Calculated maximum shift of a host atom, outward shift of the neighbours and defect formation energy are given for 7 point defects in crystals that contain molybdenum. The calculations were done with LDA in GPAW 26.7.0.

```
crystal    crystal structure                                                                 defect  max. shift of a host atom (Å)  mean outward shift of neighbours (Å)  defect formation energy (eV)
NbW2MoSi8               P2/m              Si vacancy (next to 2 Nb, 5 Si and 3 W), cell of 23 atoms                           0.09                                 -0.01                         3.321
W2MoS6                     –                Mo-on-W antisite (site 1 of 2), sheet, cell of 27 atoms                           0.00                                  0.00                        -0.185
WMoB4                    R3m                                     W-on-Mo antisite, cell of 24 atoms                           0.00                                  0.00                         0.274
WMoSi3Ge                P4mm  W-on-Si antisite (next to 4 Ge, 4 Mo, 1 Si and 1 W), cell of 24 atoms                           0.03                                  0.02                         3.730
W2MoSi5Ge               Fmm2                                     Ge-on-W antisite, cell of 27 atoms                           0.14                                  0.06                         4.905
MoS2                       –                              S-on-Mo antisite, sheet, cell of 36 atoms                           0.11                                  0.06                         2.628
TaWMo3P5                P3m1                       Mo-on-P antisite (site 4 of 5), cell of 30 atoms                           0.35                                  0.13                         4.806
```

The outward shift of the neighbours and the maximum shift of a host atom tend to rise together. A larger outward shift of the neighbours is mostly found with a larger maximum shift of a host atom. Against this tendency, the maximum shift of a host atom of the Mo-on-W antisite in W2MoS6 (0.00 Å) is smaller than that of the Si vacancy in NbW2MoSi8 (0.09 Å), although the Mo-on-W antisite in W2MoS6 has a larger outward shift of the neighbours (0.00 Å against -0.01 Å).